### Crystals of space group I-4m2: band gap, volume per atom and density

Collected below are 13 crystals of space group I-4m2 and their band gap, volume per atom and density, each value the result of an LDA calculation in CP2K. Calculations of this kind cannot tell whether all of these crystals can actually be made, and some of them exist only on paper.

```
crystal,band gap (eV),volume per atom (Å³),density (g/cm³)
In7SbAs6,0.00,28.474,5.728
Sc2GeTe2Se2,0.00,24.981,5.467
Ga3In2As5,0.00,24.314,5.555
Zn2CdSeS2,1.17,21.535,4.964
TiSi4Sn3S16,0.35,21.425,3.324
Ga7SbAs6,0.19,22.978,5.468
Al2InAs3,1.08,23.952,4.547
Ga2InSb3,0.00,29.736,5.766
Si4Sn,0.21,21.892,3.505
Al7SbAs6,1.21,23.133,3.898
Hg3SeS2,0.00,25.868,7.969
Si2Ge3Sn,0.23,22.603,4.809
VGaSi2O8,1.30,9.166,4.602
```

Ga2InSb3 tops the list for volume per atom with 29.736 Å³, while VGaSi2O8 comes last with 9.166 Å³. Where the band gap is larger, the volume per atom is mostly smaller. The tendency has exceptions, among them Al2InAs3 and Si4Sn. Although the band gap of Al2InAs3 is larger, at 1.08 eV against 0.21 eV, its volume per atom is larger: 23.952 Å³ against 21.892 Å³. Also at odds with the tendency are Al7SbAs6 and TiSi4Sn3S16. Of the two, Al7SbAs6 has the larger band gap, at 1.21 eV against 0.35 eV for TiSi4Sn3S16, and yet its volume per atom of 23.133 Å³ is larger than the 21.425 Å³ of TiSi4Sn3S16.